# Crystals of three elements: density, transverse speed of sound and elastic constant C12

Calculations with SevenNet-0 in SevenNet were carried out for 11 crystals of three elements, and the resulting density, transverse speed of sound and elastic constant C12 are tabulated below.

| crystal | density (g/cm³) | transverse speed of sound (km/s) | C12 (GPa) |
|---|---|---|---|
| NiAgRu2 (P4mm) | 10.838 | 1.946 | 114 |
| Ga2Ni2Sn (P4/mbm) | 8.314 | 1.578 | 103 |
| ZrNiSn (half-Heusler) | 7.629 | 1.985 | 90 |
| TiNbC (P3m1) | 6.174 | 3.295 | 115 |
| Al5CoNi4 (P4/mmm) | 5.960 | 2.741 | 158 |
| ZrTiC2 (P4/mmm) | 5.733 | 5.260 | 198 |
| ZrFeO3 (R3c) | 5.255 | 2.913 | 119 |
| Al3NiAg (P3m1) | 5.201 | 2.231 | 105 |
| CdSiAs2 (I-42d) | 4.816 | 1.902 | 53 |
| Ga2GeS (I-42d) | 4.430 | 1.361 | 44 |
| ScAlO3 (R3c) | 3.959 | 4.885 | 161 |

The elastic constant C12 ranges from 44 GPa for Ga2GeS to 198 GPa for ZrTiC2. The transverse speed of sound mostly increases along with the elastic constant C12. This does not hold for Al5CoNi4 and TiNbC. The elastic constant C12 of Al5CoNi4 is higher, 158 GPa against 115 GPa, while its transverse speed of sound is lower, 2.741 km/s against 3.295 km/s. Despite almost equal values of elastic constant C12, 158 GPa for Al5CoNi4 and 161 GPa for ScAlO3, the transverse speed of sound is 2.741 km/s for the one and 4.885 km/s for the other.